Crystals that contain phosphorus compared by minimum direct gaps

The minimum direct gaps of 7 crystals that contain phosphorus were calculated with PBEsol, using GPAW, and are collected in the table. The crystal structures had previously been relaxed with PBE. The mean atomic mass is not a calculated result. It follows from the formula.

\begin{tabular}{lrrr}
\hline
crystal & structure & mean atomic mass (u) & minimum direct gap (eV) \\
\hline
Al3GaIn2P2N4 & P1 & 42 & 1.4 \\
Mn2PBr & R-3m & 55 & 0.9 \\
Al6Sb2AsP3 & C2 & 48 & 0.8 \\
AlInAsP & P-4m2 & 62 & 0.8 \\
Al3GaP2N2 & Pm & 30 & 0.7 \\
Al4GaSbP4 & Cm & 42 & 0.6 \\
Al6Sb2As3P & P3m1 & 55 & 0.3 \\
\hline
\end{tabular}

At 1.4 eV, the minimum direct gap of Al3GaIn2P2N4 is the largest in the table. That of Al6Sb2As3P, 0.3 eV, is the smallest. Across this table, the mean atomic mass gives no clear guide to the minimum direct gap. The mean minimum direct gap is 0.6 eV over the 3 crystals that contain antimony and 0.9 eV over the remainder. Not every crystal here need be one that can be made, since some exist only on paper, and the calculations do not settle this.